**Density, volume per atom and density of states near the Fermi level of crystals of three elements**

For 14 crystals of three elements, the table gives the density, volume per atom and density of states near the Fermi level as calculated with r2SCAN in VASP 6.6.1.

```
crystal	structure	density (g/cm³)	volume per atom (Å³)	DOS within 0.2 eV of the Fermi level (states/eV per atom)
WSi2C3	P3m1	6.82	11.199	0.25
Ta6RhIr	Pm-3	16.84	17.020	0.36
HfTa2Ge6	C222	10.96	16.439	0.24
Al3InSb4	Pmm2	4.78	29.649	0.58
Si2Sn2Pb	R3m	5.54	30.028	0.09
Al5Ni2Ru3	P2/m	7.26	12.702	0.21
Ti2CS	P6_3/mmc	4.64	12.496	0.26
In2CuAg	P-6m2	8.66	19.218	0.32
NbCo6W	P4/mmm	11.40	11.476	0.87
Si3GeC6	Cm	3.88	9.802	0.08
NaCaO2	P4/mmm	2.93	13.467	1.61
Zn2PF	P-6m2	4.51	16.653	0.05
AuSiAs	half-Heusler	8.38	19.805	0.28
Ta3Nb2C5	I4/mmm	11.62	11.271	0.32
```

The volume per atom does not follow the density of states near the Fermi level in any clear way here.